Lattice parameter a and elastic constant C13 in crystals of space group R-3m

Calculations with optB88-vdW in CP2K 2026.2 gave the lattice parameter a and elastic constant C13 of 13 crystals of space group R-3m. The table shows the results.

| crystal | a (Å) | C13 (GPa) |
|---|---|---|
| CsLaTe2 | 4.759 | 19.0 |
| KLaTe2 | 4.701 | 17.0 |
| LaTlTe2 | 4.669 | 22.5 |
| HgPbTe2 | 4.555 | 32.4 |
| LaTlSe2 | 4.421 | 27.2 |
| Bi2Te2Se | 4.402 | 19.3 |
| LaTlS2 | 4.282 | 30.5 |
| CsBiS2 | 4.253 | 29.0 |
| LaAgO2 | 3.836 | 66.8 |
| AgBiO2 | 3.718 | 72.1 |
| InAgO2 | 3.336 | 71.9 |
| ScAgO2 | 3.215 | 78.0 |
| SiC | 3.098 | 37.5 |

The lowest elastic constant C13 belongs to KLaTe2 (17.0 GPa). The highest belongs to ScAgO2 (78.0 GPa). Crystals with a larger lattice parameter a mostly have a lower elastic constant C13. An exception is AgBiO2. Its lattice parameter a of 3.718 Å is larger than the 3.098 Å of SiC. Its elastic constant C13 of 72.1 GPa is higher than the 37.5 GPa of SiC. This is not the only exception. For HgPbTe2 and Bi2Te2Se, the lattice parameter a is 4.555 Å and 4.402 Å, so HgPbTe2 has the larger lattice parameter a. The elastic constant C13 is 32.4 GPa for HgPbTe2 and 19.3 GPa for Bi2Te2Se, so the elastic constant C13 of HgPbTe2 is higher. Crystals that contain oxygen number 4. On average their elastic constant C13 is 72.2 GPa, against 26.0 GPa for the others. In the series LaTlS2 30.5 GPa, LaTlSe2 27.2 GPa, LaTlTe2 22.5 GPa, one element moves down its group. The elastic constant C13 decreases with each step.